For 8 crystals of space group P1, the table gives band gap and volume per atom as calculated with PBE in the unnamed plane-wave code. Only the formula is needed for the mean atomic mass, so this column is not a calculated result.

```
crystal,band gap (eV),volume per atom (Å³),mean atomic mass (u)
TiC,0.00,11,30
Cu5Au2Ir3,0.00,14,129
AlNi,0.00,13,43
Al4W5Mo7,0.00,16,106
AlIn2N3,0.80,14,50
Be3S5,1.15,17,23
YAl3N4,2.81,12,28
H4C6NClO2,3.25,14,11
```

On the whole, the crystals with a higher mean atomic mass are those with a smaller band gap, with some exceptions. Against the trend, the band gap of AlIn2N3 (0.80 eV) is larger than that of TiC (0.00 eV), even though the mean atomic mass of AlIn2N3 is higher, 50 u against 30 u. For the 3 crystals that contain nitrogen, the mean band gap comes to 2.29 eV. The other crystals give a mean of 0.23 eV.

With PBE, calculated band gaps usually come out smaller than measured values.